The table below collects the calculated lattice parameter a, transverse speed of sound, shear modulus and bulk modulus of 11 crystals of space group P2_1/m that contain germanium, obtained with PET-OMat-S in UPET 0.3.1.

```
crystal    a (Å)  transverse speed of sound (km/s)  shear modulus (GPa)  bulk modulus (GPa)
Pt2SiGe   5.7545                             1.992                 50.2                 154
Ir2SiGe   5.5621                             2.394                 75.4                 190
Pd2SiGe   5.7476                             2.359                 45.3                 133
VMoGe4    6.3583                             3.428                 90.0                 139
NaGeI3    6.6614                             0.766                  2.2                   4
NiPdGe2   5.5943                             2.295                 44.7                 124
TlGeI3    6.1223                             0.721                  2.7                   8
Ni2SiGe   5.3476                             2.808                 55.4                 146
SiGeSnN4  8.1651                             3.786                 70.3                 165
HfTaSiGe  5.1584                             2.196                 54.4                 147
ZrHfSiGe  5.3210                             2.906                 71.9                 130
```

In general, a higher shear modulus goes together with a higher transverse speed of sound, though not in every case. For Pt2SiGe, the shear modulus of 50.2 GPa exceeds the 44.7 GPa of NiPdGe2, yet its transverse speed of sound is lower, 1.992 km/s against 2.295 km/s, contrary to the trend. For the 7 crystals that contain silicon, the transverse speed of sound averages 2.634 km/s, whereas the other crystals average 1.802 km/s. At the top of the range in transverse speed of sound stands SiGeSnN4 with 3.786 km/s, while TlGeI3, with 0.721 km/s, sits at the bottom.